# Product of resistivity and mean free path, density, Drude plasma energy and mean nearest-neighbour distance of crystals that contain tin

Calculation setup: PBEsol, code unnamed. The table gives product of resistivity and mean free path, density, Drude plasma energy and mean nearest-neighbour distance for 18 crystals that contain tin.

```
crystal      structure  resistivity × mean free path (×10⁻¹⁶ Ω m²)  density (g/cm³)  Drude plasma energy (eV)  mean nearest-neighbour distance (Å)
CaSn2Sb2         P-3m1                                        22.9            5.600                       3.3                                 3.07
CuSnSb          Pmn2_1                                        12.5            7.589                       6.0                                 2.57
RhSn         NiAs type                                        11.4            9.810                       6.1                                 2.66
HfTiSnN3          I4mm                                         9.5            9.252                       6.1                                 2.18
CuAuPd2Sn         P3m1                                         9.9           11.244                       6.3                                 2.60
InAuPd2Sn2       P-3m1                                        10.3           10.888                       6.7                                 2.79
InAgAuSn          P3m1                                        11.4           10.113                       7.0                                 2.80
AuSn2             R-3m                                        10.2            9.740                       7.4                                 2.80
YSn3        Cu3Au type                                         9.0            7.374                       7.5                                 3.28
AgSn3           I4/mmm                                         9.4            8.063                       7.9                                 3.19
Ag2Sn             R-3m                                         9.8            9.512                       8.0                                 2.87
Ag3Sn       Cu3Au type                                         9.4           10.082                       8.0                                 2.95
InCuSn2          P-6m2                                         9.2            7.585                       8.0                                 2.87
AgSn2             R-3m                                         8.8            7.707                       8.3                                 2.87
Si5Sn              R32                                         7.5            4.139                       8.9                                 2.61
In5Sn              R32                                         8.1            7.412                       9.0                                 3.27
CuSn3           P4/mmm                                         7.7            7.857                       9.2                                 2.94
Si3Sn           I4/mmm                                         4.2            4.786                      13.8                                 2.84
```

There is an inverse tendency between product of resistivity and mean free path and Drude plasma energy. Where the product of resistivity and mean free path is larger, the Drude plasma energy is mostly lower. InAgAuSn and HfTiSnN3 do not fit the tendency. The product of resistivity and mean free path of InAgAuSn is larger (11.4 ×10⁻¹⁶ Ω m² against 9.5 ×10⁻¹⁶ Ω m²), while its Drude plasma energy is higher (7.0 eV against 6.1 eV). Another case of this kind concerns Ag2Sn and YSn3. Of the two, Ag2Sn has the larger product of resistivity and mean free path, 9.8 ×10⁻¹⁶ Ω m² as opposed to 9.0 ×10⁻¹⁶ Ω m², whereas its Drude plasma energy is higher: 8.0 eV against 7.5 eV for YSn3.